Each row is one of 12 crystals of three elements, with its calculated Young's modulus and longitudinal speed of sound. The method was PET-OMAD-S, and the program was UPET.

```
crystal          structure  Young's modulus (GPa)  longitudinal speed of sound (km/s)
Hg2GeSe4              Aem2                   37.3                                 2.7
Si8Sn3C                 Cm                  108.7                                 5.9
GeSn6C5               Pmm2                  162.4                                 5.4
Ni2NF                P-4m2                  123.5                                 5.7
Hf2TiSi6              C222                  208.6                                 6.0
CaWO3     cubic perovskite                  110.6                                 5.9
TlNi2S2             I4/mmm                   35.2                                 3.1
NbMo2B6               R-3m                  419.6                                 8.2
Mg3ZnO4               Cmmm                  266.1                                 8.4
LuZr2B6               R-3m                  458.5                                 8.0
Na4Br3Cl             Pm-3m                   32.2                                 3.6
Ca2GaPb               Amm2                   57.5                                 3.6
```

Where the Young's modulus is higher, the longitudinal speed of sound is mostly higher too. Exceptions exist. Take GeSn6C5: its Young's modulus, 162.4 GPa, is higher than that of Si8Sn3C, 108.7 GPa. Yet its longitudinal speed of sound, 5.4 km/s, is lower than that of Si8Sn3C, 5.9 km/s. The longitudinal speed of sound ranges from 2.7 km/s for Hg2GeSe4 to 8.4 km/s for Mg3ZnO4.